**Calculated surface energy and mean nearest-neighbour distance of films with (0001) faces**

LAMMPS calculations with EAM give the surface energy and mean nearest-neighbour distance listed here for 9 films with (0001) faces.

| crystal | crystal structure | film | surface energy (J/m²) | mean nearest-neighbour distance (Å) |
|---|---|---|---|---|
| Mg(0001) | hcp | 5.2 Å | 0.36 | 3.12 |
| Au(0001) | hcp | 12.2 Å | 0.78 | 2.82 |
| Al(0001) | P6_3/mmc | 16.4 Å | 0.85 | 2.85 |
| Ag(0001) | hcp | 21.1 Å | 0.85 | 2.86 |
| Zr(0001) | hcp | 10.3 Å | 1.53 | 3.14 |
| Ni(0001) | hcp | 4.0 Å | 1.75 | 2.48 |
| Cu(0001) | hcp | 19.1 Å | 1.85 | 2.55 |
| Co(0001) | P6_3/mmc | 10.1 Å | 2.31 | 2.47 |
| Ru(0001) | hcp | 4.3 Å | 3.03 | 2.68 |

Of all crystals here, Zr(0001) has the largest mean nearest-neighbour distance and Co(0001) the smallest. A lower surface energy is mostly found in crystals whose mean nearest-neighbour distance is larger. Zr(0001) does not fit this trend. Its mean nearest-neighbour distance is larger than that of Au(0001) (3.14 Å against 2.82 Å), yet its surface energy is higher (1.53 J/m² against 0.78 J/m²). Ru(0001) is also an exception. Its mean nearest-neighbour distance is larger than that of Ni(0001) (2.68 Å against 2.48 Å), yet its surface energy is higher (3.03 J/m² against 1.75 J/m²). The mean nearest-neighbour distance barely separates Mg(0001) from Zr(0001) (3.12 Å, 3.14 Å). The surface energy does: 0.36 J/m² for Mg(0001), 1.53 J/m² for Zr(0001).